**Calculated Fermi velocity, maximum atomic spin moment and degree of spin polarisation near the Fermi level of crystals with the Heusler structure**

We calculated the Fermi velocity, maximum atomic spin moment and degree of spin polarisation near the Fermi level of 13 crystals with the Heusler structure with r2SCAN, using the unnamed code. The values are collected below. Mean atomic masses come directly from the formulas, not from the calculations.

| crystal | mean Fermi velocity (×10⁵ m/s) | max. spin moment of an atom (μB) | degree of spin polarisation (%) | mean atomic mass (u) |
|---|---|---|---|---|
| MnInPd2 | 8.61 | 4.304 | 17.1 | 95.65 |
| MnAlCu2 | 8.38 | 3.863 | 10.3 | 52.25 |
| TaRuGe2 | 5.23 | 0.834 | 6.8 | 106.82 |
| Co2ReSi | 4.94 | 1.681 | 47.0 | 83.04 |
| FeRu2Sn | 4.56 | 3.350 | 19.4 | 94.17 |
| MnAlRu2 | 3.46 | 2.944 | 61.3 | 71.02 |
| TiCo2Bi | 3.34 | 1.410 | 49.5 | 93.68 |
| CrCo2Ge | 2.83 | 2.231 | 95.5 | 60.62 |
| MnAlFe2 | 2.66 | 2.720 | 46.2 | 48.40 |
| VCo2Si | 2.52 | 1.201 | 99.7 | 49.22 |
| TmInAu2 | 1.92 | 1.566 | 81.3 | 169.42 |
| TmLuIn2 | 1.60 | 1.477 | 76.6 | 143.38 |
| TmInFe2 | 1.30 | 2.985 | 79.5 | 98.86 |

MnInPd2 has the highest Fermi velocity, at 8.61 ×10⁵ m/s. TmInFe2 has the lowest, at 1.30 ×10⁵ m/s. The degree of spin polarisation near the Fermi level mostly runs against the Fermi velocity. A crystal whose Fermi velocity is higher usually has a lower degree of spin polarisation near the Fermi level. MnAlRu2 and MnAlFe2 break the pattern. MnAlRu2 has the higher Fermi velocity, 3.46 ×10⁵ m/s to 2.66 ×10⁵ m/s, but its degree of spin polarisation near the Fermi level is higher, 61.3 % to 46.2 %. Among the 3 crystals that contain thulium, the Fermi velocity averages 1.61 ×10⁵ m/s. The other crystals average 4.65 ×10⁵ m/s.